Listed: mean nearest-neighbour distance and density of states near the Fermi level of 8 films with (001) faces, computed with PBE in GPAW.

| crystal | crystal structure | film | mean nearest-neighbour distance (Å) | DOS within 0.2 eV of the Fermi level (states/eV per atom) |
|---|---|---|---|---|
| Ta(001) | bcc | 5.0 Å | 2.7565 | 0.8 |
| NbW(001) | P2_1/m | 21.2 Å | 2.7347 | 0.8 |
| V2NiB3(001) | – | 9 Å, Ni at the surface | 1.9503 | 0.6 |
| RhSi(001) | P2_1/c | 5.1 Å | 2.4136 | 0.5 |
| Cs2AgF4(001) | I4/mmm | 22.2 Å | 2.4696 | 0.5 |
| Cu2As(001) | P4/nmm | 17.8 Å | 2.5300 | 0.4 |
| Au3Sn8Bi4(001) | – | 10 Å, Bi at the surface | 2.8509 | 0.4 |
| HfNbC2(001) | – | 9 Å, Nb at the surface | 2.1874 | 0.2 |

The mean nearest-neighbour distance and the density of states near the Fermi level appear unrelated here.